For 18 crystals of four elements, the formation energy and mean nearest-neighbour distance were calculated with PBEsol. The program used was VASP. The table below shows the results. The mean atomic mass in the table is not a result of the calculations. It follows directly from the chemical formula.

| crystal | structure | formation energy (eV/atom) | mean atomic mass (u) | mean nearest-neighbour distance (Å) |
|---|---|---|---|---|
| TaSi2SnC2 | P3m1 | 0.20 | 63.31 | 2.058 |
| Si6GeSnC6 | R3m | 0.14 | 30.85 | 1.931 |
| Ga2CdSnSb4 | Cm | -0.03 | 107.20 | 2.686 |
| ZrMo3C2N2 | P-3m1 | -0.34 | 53.89 | 2.176 |
| Ni2Pt4SiGe2 | Amm2 | -0.49 | 119.01 | 2.400 |
| CaGa2CdPd | P4/nmm | -0.54 | 79.67 | 2.678 |
| Mg2Ge2N3Cl3 | R3 | -0.73 | 34.22 | 2.098 |
| MgSnPbS3 | P3m1 | -0.78 | 74.40 | 2.768 |
| YAl2GaN4 | P2/m | -1.05 | 33.58 | 2.089 |
| Mg4Te2SeS | C2/m | -1.05 | 57.93 | 2.743 |
| HfTi2V2N5 | Immm | -1.62 | 44.61 | 2.074 |
| CsYBr2Cl2 | R3m | -2.07 | 75.42 | 2.875 |
| LiAl4Cu3O8 | C2 | -2.15 | 27.09 | 1.804 |
| BaLiTeF | P4/nmm | -2.35 | 72.72 | 2.705 |
| Ca2TiSnO6 | P4mm | -2.72 | 34.27 | 2.033 |
| TaVAl2O8 | P2 | -2.84 | 34.49 | 1.845 |
| Sr2TaGaO6 | P4/mcc | -2.86 | 52.19 | 2.101 |
| SrCaTi2O6 | Amm2 | -3.25 | 31.94 | 2.012 |

The mean nearest-neighbour distance is largest for CsYBr2Cl2, at 2.875 Å, and smallest for LiAl4Cu3O8, at 1.804 Å. When the crystals are compared by mean nearest-neighbour distance, those with a larger mean nearest-neighbour distance mostly also have a higher mean atomic mass. Compare MgSnPbS3 and Ni2Pt4SiGe2. MgSnPbS3 has the larger mean nearest-neighbour distance, 2.768 Å against 2.400 Å. Its mean atomic mass, however, is lower: 74.40 u against 119.01 u.